**Calculated density and mean nearest-neighbour distance for crystals of space group I4/mmm that contain oxygen**

The table lists density and mean nearest-neighbour distance for 8 crystals of space group I4/mmm that contain oxygen, calculated with PBE in SIESTA. Unlike the other columns, the mean atomic mass comes from the formula and was not calculated.

| crystal | density (g/cm³) | mean atomic mass (u) | mean nearest-neighbour distance (Å) |
|---|---|---|---|
| Zr2Pb3O7 | 8.1 | 76 | 2.2235 |
| Hf2Pb3O7 | 9.8 | 91 | 2.2136 |
| Sr2AgO4 | 5.4 | 50 | 2.1711 |
| Na2HgO2 | 5.8 | 56 | 2.1581 |
| Ti2Pb3O7 | 8.3 | 69 | 2.1563 |
| Zr2N2O | 4.2 | 45 | 2.0502 |
| Nb2O5 | 3.3 | 38 | 1.9220 |
| CrRe2MoO12 | 5.6 | 45 | 1.8514 |

In most pairs, the crystal with the higher mean atomic mass also has the higher density. Compare Zr2Pb3O7 with Ti2Pb3O7. With 76 u, Zr2Pb3O7 has a higher mean atomic mass than Ti2Pb3O7 (69 u), and still its density of 8.1 g/cm³ is lower than that of Ti2Pb3O7, which is 8.3 g/cm³. We use the relation that density is the mean atomic mass over the volume per atom. For mass in u and volume in Å³, a factor of 1.6605 converts the result to g/cm³.

PBE usually gives volumes slightly larger than measured ones, and so densities slightly too low.